### A data brief on crystals of space group P4mm: density and lattice parameter a

For 8 crystals of space group P4mm, the density and lattice parameter a were calculated with MEAM, using LAMMPS 22 Jul 2025, and are listed in the table. The mean atomic mass comes from the formula of each crystal rather than from the calculations.

| crystal | density (g/cm³) | mean atomic mass (u) | a (Å) |
|---|---|---|---|
| Mn3Co3Ni4 | 8.41 | 57.64 | 2.53 |
| MnCo2Ni | 8.54 | 57.87 | 2.53 |
| NiPd | 10.54 | 82.56 | 2.66 |
| CuPt | 15.89 | 129.31 | 2.73 |
| Mn2Fe2CoNi | 8.03 | 56.53 | 2.88 |
| Mn2FeCo | 7.90 | 56.16 | 2.89 |
| MnFeCoNi | 8.25 | 57.10 | 2.91 |
| Ti5Co11 | 7.70 | 55.47 | 3.70 |

In most cases, a crystal whose lattice parameter a is larger has a lower density. Compare CuPt with Mn3Co3Ni4: the lattice parameter a is 2.73 Å for CuPt and 2.53 Å for Mn3Co3Ni4, so CuPt has the larger lattice parameter a. Its density, however, is higher, 15.89 g/cm³ against 8.41 g/cm³.